## Crystals that contain tantalum and their density, transverse speed of sound and elastic constant C33

This table presents the density, transverse speed of sound and elastic constant C33 of 12 crystals that contain tantalum. The values were computed with SevenNet-l3i5 using SevenNet.

```
crystal            density (g/cm³)  transverse speed of sound (km/s)  C33 (GPa)
Hf2TaC3 (P-3m1)             13.138                              3.58        473
TaCo2Rh (P4/mmm)            12.741                              2.15        250
Ta2AlRu3 (P4/mmm)           12.562                              1.56        383
Ta3Mo3C2N (P3)              12.159                              2.60        344
Ta2Nb2CN3 (P-6m2)           11.198                              3.27        477
Ta3V3C2N (P3)               10.932                              2.76        343
TaNbC2 (P4/mmm)             10.910                              3.86        664
TaNbN2 (P321)               10.700                              3.36        557
TaNbC2 (P-3m1)              10.322                              3.57        588
ScTaFeRu (P4mm)             10.253                              2.09        135
ZrTaNb2N4 (P3m1)             9.566                              3.92        499
K2TaNbS6 (P4/mmm)            3.915                              2.85        148
```

- As a rule, those crystals whose transverse speed of sound is higher also have an elastic constant C33 that is higher.
- Not every pair follows the trend. K2TaNbS6, whose transverse speed of sound is higher than that of Ta2AlRu3 (2.85 km/s versus 1.56 km/s), has an elastic constant C33 of 148 GPa, which is lower than the 383 GPa found for Ta2AlRu3.
- At the upper end of the range of transverse speeds of sound stands ZrTaNb2N4 with 3.92 km/s, and at the lower end Ta2AlRu3 with 1.56 km/s.